I calculated the density of states near the Fermi level and work function of 14 films that contain silicon with PBE in CP2K, and the table below lists the results. The crystal structures were relaxed beforehand with PBEsol, not with the method used here.

```
crystal	crystal structure	film	DOS within 0.2 eV of the Fermi level (states/eV per atom)	work function (eV)
BaSi(001)	Cmcm	6.1 Å	1.089	2.6
ZrRuSi2(010)	Pmc2_1	14.1 Å	0.633	2.9
CaMnSi(100)	P4/nmm	9.7 Å	0.730	3.4
HfTiSi2Ge2(110)	F222	4.3 Å	0.454	3.6
ZrTiSi2(010)	P2_1/m	7.4 Å	0.587	3.8
ZrHfSi2(010)	Pmc2_1	10.5 Å	0.622	4.0
Zr2SiGe(100)	Pmn2_1	3.8 Å	0.657	4.0
HfCo2Si(110)	P4/mmm	5.9 Å	0.767	4.0
Ta2NbSi6(001)	C222	19.7 Å	0.561	4.3
TiTaSi2Ge2(100)	C2	4.2 Å	0.474	4.4
PdSi(001)	Pnma	12.2 Å	0.396	4.5
Pd2Si(10-10)	P-62m	5.6 Å	0.287	4.6
Si3GeC2(100)	I-4m2	8.2 Å	0.181	4.6
NiPdSi2(010)	P2_1/m	10.2 Å	0.376	4.7
```

I see the density of states near the Fermi level and the work function moving in opposite directions in most cases: a crystal with a higher density of states near the Fermi level usually has a smaller work function. ZrHfSi2(010) does not fit this: its density of states near the Fermi level is higher than that of HfTiSi2Ge2(110) (0.622 states/eV per atom against 0.454 states/eV per atom), yet its work function is larger (4.0 eV against 3.6 eV). HfCo2Si(110) and ZrRuSi2(010) likewise break the pattern. Of the two, HfCo2Si(110) has the higher density of states near the Fermi level, 0.767 states/eV per atom against 0.633 states/eV per atom for ZrRuSi2(010). Even so, the work function I obtained for HfCo2Si(110), 4.0 eV, is larger than the 2.9 eV of ZrRuSi2(010). I note that ZrRuSi2(010) and ZrHfSi2(010) share nearly the same density of states near the Fermi level (0.633 states/eV per atom, 0.622 states/eV per atom) but differ clearly in work function (2.9 eV, 4.0 eV). The largest work function here belongs to NiPdSi2(010), at 4.7 eV. At the other end is BaSi(001), with 2.6 eV. I get a mean work function of 4.6 eV for the 3 crystals that contain palladium and 3.8 eV for the remaining ones.